### A table of crystals of space group Imm2 with their effective hole mass and effective electron mass

Below are the effective hole mass and effective electron mass of 9 crystals of space group Imm2. We calculated them with PBE, using GPAW. The structures were relaxed beforehand with PBEsol. The mean atomic mass is not a calculated result. It follows directly from the formula.

| crystal | hole mass (mₑ) | mean atomic mass (u) | electron mass (mₑ) |
|---|---|---|---|
| Au4Br3Cl | 0.77 | 133 | 0.630 |
| BaSrCdO3 | 1.40 | 64 | 0.399 |
| SiGeSnCO8 | 2.87 | 30 | 0.379 |
| Ag5IBrCl3 | 0.65 | 85 | 0.222 |
| Al7GaAs6P2 | 0.25 | 48 | 0.207 |
| MgCd2Te3 | 0.25 | 105 | 0.109 |
| GaIn2P3 | 0.16 | 65 | 0.075 |
| AlGaInAs3 | 0.10 | 73 | 0.043 |
| AlGa2Sb3 | 0.08 | 89 | 0.034 |

On the whole, a crystal with a larger effective hole mass also has a larger effective electron mass. This is a tendency, not a law. SiGeSnCO8 is an exception. Its effective hole mass is larger than that of Au4Br3Cl (2.87 mₑ against 0.77 mₑ). Yet its effective electron mass is smaller: 0.379 mₑ against 0.630 mₑ. Take the averages. The 4 crystals that contain gallium come to 0.090 mₑ in effective electron mass, and the rest to 0.348 mₑ. Au4Br3Cl has the largest effective electron mass in the table, at 0.630 mₑ. AlGa2Sb3 has the smallest effective electron mass, at 0.034 mₑ.